The table lists the volume per atom, net spin moment per atom and formation energy of 9 crystals of space group Pmm2, calculated with PBEsol in VASP.

| crystal | volume per atom (Å³) | net moment per atom (μB) | formation energy (eV/atom) |
|---|---|---|---|
| Al6Co2Ni2CuPt | 12.2 | 0.1 | -0.620 |
| Al5Ni2IrRu | 15.7 | 0.1 | -0.236 |
| CrFePdPt | 13.4 | 0.0 | -0.109 |
| Fe2Sb2P3Cl3 | 19.7 | 0.4 | -0.064 |
| Fe3CoNi7Pd | 11.0 | 1.2 | -0.055 |
| ZnFeCo2Ni4 | 10.7 | 1.0 | -0.052 |
| MnFe2Co3Ni6 | 10.6 | 1.4 | -0.041 |
| Fe3Co4Pd4Pt | 12.6 | 1.4 | -0.016 |
| Mn3Co4Ni5 | 10.5 | 1.0 | -0.009 |

Crystals with a higher formation energy tend to have a larger net spin moment per atom, though not in every case. One exception is Mn3Co4Ni5. It has a higher formation energy than MnFe2Co3Ni6, -0.009 eV/atom against -0.041 eV/atom, but a smaller net spin moment per atom, 1.0 μB against 1.4 μB. The highest formation energy is found for Mn3Co4Ni5 and the lowest for Al6Co2Ni2CuPt, with -0.009 eV/atom and -0.620 eV/atom.